## Crystals that contain nickel: calculated formation energies

The table below lists the formation energies of 16 crystals that contain nickel, calculated with PBE in CP2K 2026.2. The mean atomic mass is not a calculated result. It follows directly from the chemical formula.

```json
[
  {"crystal": "AlNi2O4", "structure": "I4_1/amd", "mean atomic mass (u)": 29.8, "formation energy (eV/atom)": -1.4934},
  {"crystal": "Fe3NiSi8", "structure": "Pmmm", "mean atomic mass (u)": 37.6, "formation energy (eV/atom)": -0.2428},
  {"crystal": "Al3Ni2", "structure": "P-3m1", "mean atomic mass (u)": 39.7, "formation energy (eV/atom)": -0.6045},
  {"crystal": "Ni2RuSi6", "structure": "Immm", "mean atomic mass (u)": 43.0, "formation energy (eV/atom)": -0.3631},
  {"crystal": "NbAl2Ni", "structure": "I-4m2", "mean atomic mass (u)": 51.4, "formation energy (eV/atom)": -0.2787},
  {"crystal": "BaSrNiWO6", "structure": "F-43m", "mean atomic mass (u)": 56.3, "formation energy (eV/atom)": -2.3577},
  {"crystal": "LaNi2P2", "structure": "I4/mmm", "mean atomic mass (u)": 63.6, "formation energy (eV/atom)": -0.9781},
  {"crystal": "TiNiIr2Si4", "structure": "Pm", "mean atomic mass (u)": 75.4, "formation energy (eV/atom)": -0.4058},
  {"crystal": "Ni4CuAgSn2", "structure": "P4/mmm", "mean atomic mass (u)": 80.5, "formation energy (eV/atom)": -0.0037},
  {"crystal": "TaAlCoNi", "structure": "P4mm", "mean atomic mass (u)": 81.4, "formation energy (eV/atom)": -0.4025},
  {"crystal": "Ni3IrGe4", "structure": "P2_1/m", "mean atomic mass (u)": 82.4, "formation energy (eV/atom)": -0.2902},
  {"crystal": "NiRu5", "structure": "P-6m2", "mean atomic mass (u)": 94.0, "formation energy (eV/atom)": 0.0470},
  {"crystal": "In7Ni4Sb", "structure": "R3m", "mean atomic mass (u)": 96.7, "formation energy (eV/atom)": -0.1129},
  {"crystal": "In2NiCuAg4", "structure": "Pmm2", "mean atomic mass (u)": 97.9, "formation energy (eV/atom)": 0.0436},
  {"crystal": "CdNiSb4", "structure": "P2_1/c", "mean atomic mass (u)": 109.7, "formation energy (eV/atom)": 0.0235},
  {"crystal": "NiIr11", "structure": "P-6m2", "mean atomic mass (u)": 181.1, "formation energy (eV/atom)": 0.0761}
]
```

Of all the crystals in the table, NiIr11 has the highest formation energy (0.0761 eV/atom) and BaSrNiWO6 has the lowest formation energy (-2.3577 eV/atom). On the whole, the higher the formation energy, the higher the mean atomic mass. Fe3NiSi8 goes against the trend when set beside LaNi2P2. Its formation energy is higher, -0.2428 eV/atom against -0.9781 eV/atom, while its mean atomic mass is lower, 37.6 u against 63.6 u.